For 14 crystals of space group P3m1, the minimum direct gap and elastic constant C44 were calculated with PBEsol using GPAW, and the table gives the results.

```
crystal,minimum direct gap (eV),C44 (GPa)
CaZn3O4,1.03,5.50
MgHgS2,0.80,13.62
AlGaSbAs,0.28,26.93
SrAlGeH,1.30,42.91
CaZnTeSe,1.45,0.40
MgZn2BeTe4,1.67,15.62
Mg3Zn3Se2S4,1.70,18.14
CuAgBr2,0.34,5.11
Mg2ZnCdO4,0.92,30.96
CuAsS2,0.82,33.12
MgCdHgS3,0.74,14.55
CsTiTlCl6,2.17,3.22
Zn3CdSe4,0.82,19.55
Zn2HgTe3,0.28,17.65
```

SrAlGeH has the highest elastic constant C44, 42.91 GPa, while CaZnTeSe has the lowest, 0.40 GPa. No clear link between the elastic constant C44 and the minimum direct gap appears in these data.

Calculations of this kind do not show whether all of these crystals can be made. Some exist only on paper.